## Computed Fermi velocity and density of states near the Fermi level across crystals of space group R3m

Below are 7 crystals of space group R3m with their Fermi velocity and density of states near the Fermi level, as calculated in VASP with PBE. We relaxed the structures with LDA first and then ran the calculations on them. Unlike the other columns, the mean atomic mass needs no calculation beyond the formula.

<table>
<tr><th>crystal</th><th>mean Fermi velocity (×10⁵ m/s)</th><th>DOS within 0.2 eV of the Fermi level (states/eV per atom)</th><th>mean atomic mass (u)</th></tr>
<tr><td>ZrWSiN</td><td>3.547</td><td>0.61</td><td>79</td></tr>
<tr><td>ZrTaSiN</td><td>4.247</td><td>0.40</td><td>79</td></tr>
<tr><td>ZrMoSiN</td><td>3.170</td><td>0.71</td><td>57</td></tr>
<tr><td>ZrNbSiN</td><td>4.248</td><td>0.37</td><td>57</td></tr>
<tr><td>ZrVSiN</td><td>3.284</td><td>0.63</td><td>46</td></tr>
<tr><td>NaTiAsCl</td><td>2.644</td><td>0.68</td><td>45</td></tr>
<tr><td>Si2GeC</td><td>8.362</td><td>0.23</td><td>35</td></tr>
</table>

In terms of density of states near the Fermi level, Si2GeC sits at the low end with 0.23 states/eV per atom and ZrMoSiN at the high end with 0.71 states/eV per atom. There is a rough trend that the density of states near the Fermi level is lower where the Fermi velocity is higher. ZrMoSiN and NaTiAsCl go the other way. Although the Fermi velocity of ZrMoSiN (3.170 ×10⁵ m/s) is higher than that of NaTiAsCl (2.644 ×10⁵ m/s), the density of states near the Fermi level of ZrMoSiN (0.71 states/eV per atom) is higher than that of NaTiAsCl (0.68 states/eV per atom). Here is a series where one element moves down its group: ZrVSiN 0.63 states/eV per atom, ZrNbSiN 0.37 states/eV per atom, ZrTaSiN 0.40 states/eV per atom. The density of states near the Fermi level goes up at some steps and down at others.